For 14 crystals of space group Cmmm, the longitudinal speed of sound, volume per atom and Poisson's ratio were calculated with PET-OMat-S, using UPET 0.3.1, and are listed below.

```
crystal     longitudinal speed of sound (km/s)  volume per atom (Å³)  Poisson's ratio
BaZrInSi2                                3.723                 24.77             0.36
In3Ni2Ag                                 4.014                 19.34             0.32
Ta3VO8                                   5.917                 11.99             0.30
Mn2Co2N                                  6.015                 10.23             0.27
Hf2TiVN4                                 6.514                 10.65             0.27
Fe2Ni9Pt                                 5.504                 11.39             0.29
HfVCo4Si4                                6.319                 12.95             0.30
In4SbAs2P                                3.558                 24.36             0.34
CaAgPt4                                  3.356                 19.59             0.33
HfTaCo4Si4                               5.961                 13.06             0.29
GdCo2Ni3                                 4.898                 13.76             0.30
ZrTi2N3                                  8.486                 10.60             0.26
MnFeNiPt                                 4.077                 12.12             0.00
HfNbCo4Si4                               6.416                 13.12             0.28
```

As a tendency, the crystals with the larger volumes per atom also have the higher Poisson's ratios. Compared with Ta3VO8, HfNbCo4Si4 has a larger volume per atom (13.12 Å³ against 11.99 Å³) but a Poisson's ratio that is lower (0.28 against 0.30). This pair runs against the tendency.